# Table of calculated minimum direct gap and ionisation energy for films with (110) faces

This section reports calculated minimum direct gap and ionisation energy for 12 films with (110) faces. All values were obtained with PBE+D3(BJ) as implemented in GPAW 26.7.0. The atomic positions and cell parameters were fixed at the result of a preceding relaxation with PBE.

```
crystal       crystal structure              film  minimum direct gap (eV)  ionisation energy (eV)
HgSe(110)           zinc blende            15.5 Å                     0.15                    5.25
SnO2(110)                rutile            10.2 Å                     0.65                    7.11
InP(110)            zinc blende             8.4 Å                     1.22                    5.24
InCuSe2(110)              I-42d             4.1 Å                     1.25                    5.04
LiZnP(110)         half-Heusler            14.2 Å                     1.34                    4.12
InN(110)            zinc blende             3.6 Å                     1.44                    5.44
BAs(110)            zinc blende            20.4 Å                     1.55                    4.93
GaN(110)            zinc blende             9.6 Å                     1.60                    5.79
SiC(110)            zinc blende  13.9 Å, H-capped                     1.75                    5.06
LiCuH2(110)               I-42d             4.5 Å                     2.21                    4.20
SiS2(110)                 I-42d             8.0 Å                     2.38                    6.76
SiGeO4(110)              C222_1            15.2 Å                     4.14                    8.22
```

The ionisation energy ranges from 4.12 eV for LiZnP(110) to 8.22 eV for SiGeO4(110). The minimum direct gap and the ionisation energy do not appear to be related in any systematic way here.